Using PET-OMAD-S within UPET, we calculated the elastic constant C33, density, elastic constant C12 and elastic constant C13 of 9 crystals of three elements. The results are collected in the table.

```json
[
  {"crystal": "Rh2W2C", "structure": "R-3m", "C33 (GPa)": 527.98, "density (g/cm³)": 15.168, "C12 (GPa)": 189.1, "C13 (GPa)": 186.7},
  {"crystal": "HfTiN2", "structure": "R3m", "C33 (GPa)": 319.66, "density (g/cm³)": 8.074, "C12 (GPa)": 144.9, "C13 (GPa)": 131.0},
  {"crystal": "Zn3CdO4", "structure": "P3m1", "C33 (GPa)": 214.56, "density (g/cm³)": 6.050, "C12 (GPa)": 105.7, "C13 (GPa)": 102.0},
  {"crystal": "InAlN2", "structure": "R3m", "C33 (GPa)": 335.89, "density (g/cm³)": 5.462, "C12 (GPa)": 101.8, "C13 (GPa)": 90.1},
  {"crystal": "Hf3Si3N8", "structure": "P-6", "C33 (GPa)": 350.50, "density (g/cm³)": 6.481, "C12 (GPa)": 138.8, "C13 (GPa)": 83.7},
  {"crystal": "B3SbAs2", "structure": "I-4m2", "C33 (GPa)": 220.71, "density (g/cm³)": 5.628, "C12 (GPa)": 33.1, "C13 (GPa)": 73.8},
  {"crystal": "AlB2As3", "structure": "I-4m2", "C33 (GPa)": 195.36, "density (g/cm³)": 4.609, "C12 (GPa)": 43.7, "C13 (GPa)": 73.1},
  {"crystal": "Zn4CdS5", "structure": "R3m", "C33 (GPa)": 137.66, "density (g/cm³)": 4.379, "C12 (GPa)": 53.6, "C13 (GPa)": 44.2},
  {"crystal": "Ge4Se3S", "structure": "P4/mmm", "C33 (GPa)": 166.69, "density (g/cm³)": 5.557, "C12 (GPa)": 71.3, "C13 (GPa)": 13.6}
]
```

A higher elastic constant C12 is, for the most part, accompanied by a higher density. This tendency is not without exceptions. Although InAlN2 has the higher elastic constant C12 (101.8 GPa against 33.1 GPa for B3SbAs2), its density of 5.462 g/cm³ is lower than that of B3SbAs2, 5.628 g/cm³.